### Crystals that contain oxygen: density, Young's modulus and transverse speed of sound

In this exercise we look at 19 crystals that contain oxygen. Their density, Young's modulus and transverse speed of sound were calculated with SevenNet-0, using SevenNet 0.13.0, and are listed in the table.

```
crystal            structure  density (g/cm³)  Young's modulus (GPa)  transverse speed of sound (km/s)
GaSbO4                P3_121              4.4                     34                             1.732
Eu3GaO                 Pm-3m              7.3                     70                             1.904
MgZnCd2O4                R3m              5.4                     74                             2.238
Ba2CoReO6              Fm-3m              7.4                     85                             2.051
Mg4Cd3O7                Imm2              4.6                     90                             2.691
Sm2NbVO8                 I-4              6.0                    100                             2.463
BaScNbSnO6               R3m              5.6                    104                             2.628
ZrHfGe2O8                 Pm              6.4                    124                             2.739
CaHf2PbO6               Amm2              8.4                    162                             2.746
HfNbO4                P2_1/c              7.4                    168                             2.885
La2ScAlO6               C2/m              6.0                    173                             3.308
Y3NbO7                  Cmmm              5.1                    190                             3.792
CsLaSn2O6             P4/mmm              7.0                    195                             3.316
BaSn2PbO6             P4/mmm              7.8                    198                             3.156
Lu2ScAlO6                 R3              7.4                    201                             3.257
Ba3ZrSn2O9              Cmmm              6.6                    210                             3.570
SrHfO3      cubic perovskite              7.3                    243                             3.624
TiGe2SnO8               Cmmm              5.7                    261                             4.238
LuAl2BiO6             P4/mmm              8.5                    278                             3.566
```

For the Young's modulus, the extremes are LuAl2BiO6 at 278 GPa and GaSbO4 at 34 GPa. On the whole, the transverse speed of sound is higher where the Young's modulus is higher.

Lu2ScAlO6 goes against this tendency. Its Young's modulus is higher than that of Y3NbO7 (201 GPa against 190 GPa), yet its transverse speed of sound, 3.257 km/s, is lower than the 3.792 km/s of Y3NbO7. Compare BaSn2PbO6 and La2ScAlO6 as well. The Young's modulus of BaSn2PbO6 (198 GPa) is higher than that of La2ScAlO6 (173 GPa), while the transverse speed of sound of BaSn2PbO6 is lower, with 3.156 km/s against 3.308 km/s. Averaged over the 3 crystals that contain aluminium, the Young's modulus is 217 GPa, compared with 144 GPa for the rest.